Crystals that contain indium: calculated longitudinal speed of sound, lattice thermal conductivity at 300 K and estimated Vickers hardness

For 7 crystals that contain indium, the longitudinal speed of sound, lattice thermal conductivity at 300 K and estimated Vickers hardness were calculated with PET-OMat-S using UPET 0.3.1, and the results are given below.

```json
[
  {"crystal": "Ga2InN3", "structure": "I-4m2", "longitudinal speed of sound (km/s)": 6.427, "lattice thermal conductivity at 300 K (W/(m K))": 76.11, "estimated Vickers hardness (GPa)": 13},
  {"crystal": "Al5InP6", "structure": "P3m1", "longitudinal speed of sound (km/s)": 6.944, "lattice thermal conductivity at 300 K (W/(m K))": 33.41, "estimated Vickers hardness (GPa)": 6},
  {"crystal": "AlGa2In2P5", "structure": "I-4m2", "longitudinal speed of sound (km/s)": 5.520, "lattice thermal conductivity at 300 K (W/(m K))": 30.59, "estimated Vickers hardness (GPa)": 6},
  {"crystal": "Al2InAsP2", "structure": "I-4m2", "longitudinal speed of sound (km/s)": 5.782, "lattice thermal conductivity at 300 K (W/(m K))": 27.14, "estimated Vickers hardness (GPa)": 6},
  {"crystal": "Ga2InAs3", "structure": "Imm2", "longitudinal speed of sound (km/s)": 4.320, "lattice thermal conductivity at 300 K (W/(m K))": 14.91, "estimated Vickers hardness (GPa)": 5},
  {"crystal": "InSb", "structure": "zinc blende", "longitudinal speed of sound (km/s)": 3.320, "lattice thermal conductivity at 300 K (W/(m K))": 10.88, "estimated Vickers hardness (GPa)": 2},
  {"crystal": "Ga2InSb3", "structure": "Imm2", "longitudinal speed of sound (km/s)": 3.689, "lattice thermal conductivity at 300 K (W/(m K))": 10.42, "estimated Vickers hardness (GPa)": 4}
]
```

The longitudinal speed of sound ranges from 3.320 km/s for InSb to 6.944 km/s for Al5InP6. In this table, longitudinal speed of sound and lattice thermal conductivity at 300 K tend to rise together. Compare Al5InP6 and Ga2InN3: the longitudinal speed of sound is 6.944 km/s for Al5InP6 and 6.427 km/s for Ga2InN3, yet the lattice thermal conductivity at 300 K of Al5InP6, 33.41 W/(m K), is lower than that of Ga2InN3, 76.11 W/(m K). Averaged over the 3 crystals that contain phosphorus, the longitudinal speed of sound is 6.082 km/s, compared with 4.439 km/s for the rest.